Calculated effective hole mass and band gap for crystals of space group C2

For 11 crystals of space group C2, effective hole mass and band gap were calculated with GLLB-SC using GPAW and are tabulated below. All calculations used structures relaxed earlier with r2SCAN. The mean atomic mass is not calculated but follows from the formula.

| crystal | hole mass (mₑ) | mean atomic mass (u) | band gap (eV) |
|---|---|---|---|
| Cd4Bi6ICl | 0.3 | 155 | 0.560 |
| Si8GeSn3 | 0.2 | 54 | 0.648 |
| Si8Ge7C | 0.2 | 47 | 0.733 |
| HfSnTe2Se2 | 0.7 | 118 | 1.056 |
| ZnCdHgS3 | 0.8 | 79 | 1.640 |
| Cd4P6ICl | 0.5 | 66 | 1.987 |
| Si5SnC6 | 0.6 | 28 | 2.553 |
| Sn2SeS3 | 0.7 | 69 | 3.222 |
| Hf3Ge3N8 | 1.0 | 62 | 3.533 |
| SiGe3O8 | 3.5 | 31 | 6.901 |
| GeC3O8 | 2.3 | 20 | 7.104 |

A larger band gap tends to go with a larger effective hole mass, with some exceptions. Cd4P6ICl is an exception: its band gap is larger than that of HfSnTe2Se2 (1.987 eV against 1.056 eV), yet its effective hole mass is smaller (0.5 mₑ against 0.7 mₑ).